Calculated mean nearest-neighbour distance and density for crystals that contain silicon

What follows are calculated mean nearest-neighbour distance and density for 20 crystals that contain silicon. I did the calculations in VASP at the r2SCAN+rVV10 level. The column with the mean atomic mass is taken from the formula, not from the calculations.

```
crystal             mean atomic mass (u)  mean nearest-neighbour distance (Å)  density (g/cm³)
TiSiO4 (F-43m)                     23.32                               1.6478             1.89
Si3N4 (P6_3/m)                     20.04                               1.7300             3.21
Si2SnC3 (P3m1)                     35.15                               1.8732             4.63
Mg2SiSnO6 (R3)                     29.14                               1.8740             4.92
HgSiPN (P3m1)                      68.41                               1.9824             6.64
Si4Ge2PbC3 (Imm2)                  50.08                               2.0375             5.16
SrAlSiH (P3m1)                     35.92                               2.1082             3.15
BaAlSiH (P3m1)                     48.35                               2.1409             3.80
Si11C (C2)                         26.75                               2.1650             2.47
Ru3Si2 (P-6m2)                     71.88                               2.4165             8.21
PtSi (Pnma)                       111.58                               2.4181            12.35
Si3Ge3Sn2 (Cm)                     67.45                               2.4679             4.59
Zr3Ni2PdSi3 (P3m1)                 64.64                               2.4736             6.21
VWSi4 (P4/mmm)                     57.85                               2.5370             7.43
TiTaSi2 (P4/mmm)                   71.25                               2.5471             7.12
SiGe (I-4m2)                       50.36                               2.5670             4.96
SiGe3Pb2 (P3m1)                   110.06                               2.5779             6.54
W2Si3Ge (Amm2)                     87.43                               2.5994            10.56
SiGe (NiAs type)                   50.36                               2.6089             4.71
ZrSi (rock salt)                   59.65                               2.6959             5.06
```

I get the highest density for PtSi (12.35 g/cm³) and the lowest density for TiSiO4 (1.89 g/cm³). There is a loose tendency for crystals with a higher mean atomic mass to have a higher density too. Si3Ge3Sn2 and Si4Ge2PbC3 don't fit the trend. Although Si3Ge3Sn2 has the higher mean atomic mass (67.45 u versus 50.08 u), its density is lower: 4.59 g/cm³ against 5.16 g/cm³. Although the atoms of Si3Ge3Sn2 are heavier than those of Si4Ge2PbC3, each takes up more room (24.4 Å³ against 16.1 Å³), and that is why Si3Ge3Sn2 is the less dense of the two. The same happens with BaAlSiH and Mg2SiSnO6. The mean atomic mass is 48.35 u for BaAlSiH and 29.14 u for Mg2SiSnO6, so the mean atomic mass of BaAlSiH is higher, and still the density of BaAlSiH (3.80 g/cm³) is lower than that of Mg2SiSnO6 (4.92 g/cm³). The reason BaAlSiH comes out less dense than Mg2SiSnO6, despite its heavier atoms, is the volume per atom. It is 21.1 Å³ for BaAlSiH and 9.8 Å³ for Mg2SiSnO6. With a mean atomic mass of 111.58 u, PtSi is close to SiGe3Pb2 at 110.06 u. Their densities, though, are 12.35 g/cm³ and 6.54 g/cm³.